# Crystals of space group P3m1 that contain selenium, calculated minimum direct gaps

The minimum direct gaps of 9 crystals of space group P3m1 that contain selenium were calculated with PBEsol+D3(BJ) in GPAW and are listed below. Structural relaxation was done separately, with r2SCAN+D3(BJ). The mean atomic mass is not a calculated result. It follows from the formula.

| crystal | minimum direct gap (eV) | mean atomic mass (u) |
|---|---|---|
| Bi5AsTe5Se4 | 0.2 | 138.2 |
| Bi5SbTe5Se4 | 0.3 | 141.4 |
| Ga4In4Se7S | 0.5 | 82.7 |
| Ga7InSe7S | 0.8 | 74.2 |
| SnSeS | 0.9 | 76.6 |
| Sn3Se4S2 | 1.0 | 81.8 |
| Ga4Se3S | 1.0 | 68.5 |
| SiSeS | 1.5 | 46.4 |
| Al2SeS | 2.2 | 41.2 |

The minimum direct gap is largest for Al2SeS (2.2 eV) and smallest for Bi5AsTe5Se4 (0.2 eV). Crystals with a higher mean atomic mass mostly have a smaller minimum direct gap. This does not hold for Sn3Se4S2 and Ga7InSe7S. The mean atomic mass of Sn3Se4S2, 81.8 u, exceeds the 74.2 u of Ga7InSe7S, but the minimum direct gap of Sn3Se4S2 is larger: 1.0 eV against 0.8 eV.